For 13 crystals of two elements, the mean nearest-neighbour distance and density were calculated with r2SCAN using GPAW. The results are given in the table. The mean atomic mass in the table is determined by the composition alone and is not an output of the calculations.

```
crystal     structure  mean nearest-neighbour distance (Å)  density (g/cm³)  mean atomic mass (u)
Ta8C5            R-3m                               2.1832            14.71                 116.0
CdO          wurtzite                               2.1903             6.56                  64.2
Nb3Ag           Fm-3m                               2.8515             8.99                  96.6
Ir2P     antifluorite                               2.4043            16.12                 138.5
NbAl           P4/mmm                               2.8183             5.97                  59.9
Be2Si    antifluorite                               2.2908             2.07                  15.4
Al4W               Cm                               2.6124             6.10                  58.4
LaZn        CsCl type                               3.2500             6.42                 102.1
GaBi      zinc blende                               2.7465             7.25                 139.4
Si2Pb            P3m1                               2.4783             5.58                  87.8
InFe5            Cmmm                               2.5160             8.14                  65.7
Pd4Se         P-42_1c                               2.4767            10.52                 100.9
SnO         rock salt                               2.5369             6.85                  67.4
```

The density ranges from 2.07 g/cm³ for Be2Si to 16.12 g/cm³ for Ir2P. The mean atomic mass tends to increase with the density: crystals whose density is higher mostly have a higher mean atomic mass. Although the density of InFe5 (8.14 g/cm³) is higher than that of LaZn (6.42 g/cm³), the mean atomic mass of InFe5 (65.7 u) is lower than that of LaZn (102.1 u). The heavier atoms of LaZn do not make it denser than InFe5, because its volume per atom of 26.43 Å³ is sufficiently larger than the 13.39 Å³ of InFe5.